### Data for films with (10-10) faces: mean nearest-neighbour distance, surface energy and band gap

The 6 films with (10-10) faces below are listed with their mean nearest-neighbour distance, surface energy and band gap, computed by PBE+D3 in SIESTA.

```
crystal        crystal structure    film  mean nearest-neighbour distance (Å)  surface energy (J/m²)  band gap (eV)
CuI(10-10)              wurtzite   3.7 Å                               2.5738                    0.3            2.3
ZnTe(10-10)             wurtzite  11.3 Å                               2.6323                    0.4            1.9
ZnO(10-10)              wurtzite   8.4 Å                               1.9333                    1.4            1.2
InN(10-10)              wurtzite  12.3 Å                               2.1452                    1.4            0.3
InCuO2(10-10)               R-3m   3.8 Å                               1.8900                    1.5            0.0
Sn3N4(10-10)              P6_3/m   7.6 Å                               2.0607                    1.3            0.0
```

Crystals with a larger mean nearest-neighbour distance tend to have a lower surface energy. Counter to this, ZnTe(10-10) combines a larger mean nearest-neighbour distance than CuI(10-10) (2.6323 Å against 2.5738 Å) with a higher surface energy (0.4 J/m² against 0.3 J/m²). No crystal in the table exceeds InCuO2(10-10) in surface energy (1.5 J/m²), and none falls below CuI(10-10) (0.3 J/m²).